This table covers 12 crystals of two elements. Their density and volume per atom come from PBE calculations run in VASP. No calculation enters the mean atomic mass, which the formula alone fixes.

```
crystal            density (g/cm³)  mean atomic mass (u)  volume per atom (Å³)
InW2 (I4/mmm)                 15.0                 160.8                  17.8
PtMo2 (P6/mmm)                13.6                 129.0                  15.8
RhN (Imm2)                     8.0                  58.5                  12.2
NbC2 (P4/nmm)                  6.7                  39.0                   9.7
BaSn3 (P6_3/mmc)               6.3                 123.4                  32.6
SnO2 (I4_1/amd)                5.9                  50.2                  14.2
CuI3 (Cu3Au type)              5.7                 111.1                  32.5
AgCl (P1)                      5.3                  71.7                  22.6
NbC2 (C2/c)                    4.6                  39.0                  14.0
Si5Ge2 (C2/m)                  3.9                  40.8                  17.3
Mg5Re (P4/mmm)                 3.4                  51.3                  25.0
AlP2 (R-3m)                    3.1                  29.6                  16.0
```

InW2 has the highest density, 15.0 g/cm³, while AlP2 has the lowest, 3.1 g/cm³. The mean atomic mass and the density mostly rise together across the table. Compare AgCl with NbC2 (P4/nmm): the mean atomic mass is 71.7 u against 39.0 u, while the density is 5.3 g/cm³ against 6.7 g/cm³, so AgCl has the lower density despite the higher mean atomic mass. Volume per atom explains why AgCl is less dense than NbC2 (P4/nmm). It is 22.6 Å³ for AgCl and 9.7 Å³ for NbC2 (P4/nmm). With density defined as mean atomic mass over volume per atom, this outweighs the heavier atoms of AgCl.